## Birefringence, minimum optical phonon frequency, electronic permittivity and minimum direct gap of crystals that contain oxygen

Below are 11 crystals that contain oxygen. Their birefringence, minimum optical phonon frequency, electronic permittivity and minimum direct gap come from calculations with LDA in the unnamed plane-wave code.

| crystal | structure | birefringence, extraordinary less ordinary index | min. optical phonon at Γ (cm⁻¹) | electronic relative permittivity | minimum direct gap (eV) |
|---|---|---|---|---|---|
| KNbO3 | R3m | −0.061 | 160.31 | 5.782 | 2.8 |
| ZrO2 | P4_2/nmc | −0.111 | 142.96 | 5.597 | 4.1 |
| GaCuO2 | R-3m | −0.311 | 135.23 | 5.984 | 1.9 |
| SiO2 | P3_121 | 0.011 | 127.75 | 2.536 | 6.1 |
| GeO2 | P3_121 | 0.035 | 120.69 | 3.240 | 3.5 |
| Ba2HfTiO6 | Fm-3m | 0.000 | 119.21 | 5.569 | 2.5 |
| BaZrO3 | cubic perovskite | 0.000 | 91.14 | 4.912 | 3.3 |
| HfTiO4 | F-43m | 0.000 | 43.29 | 2.736 | 4.1 |
| HfO2 | P3_121 | 0.022 | 24.64 | 2.735 | 4.4 |
| TiO2 | P4_2/nmc | −0.432 | −115.83 | 8.085 | 2.4 |
| ZrHfO4 | P4/mmm | 0.000 | −204.71 | 5.602 | 3.3 |

Of all the crystals, KNbO3 has the highest minimum optical phonon frequency (160.31 cm⁻¹). ZrHfO4 has the lowest minimum optical phonon frequency (−204.71 cm⁻¹). Looking at the birefringence and the minimum optical phonon frequency together, we find no clear relation between them.

A negative value in this table marks an imaginary phonon frequency. If one appears, the structure is not stable in this form.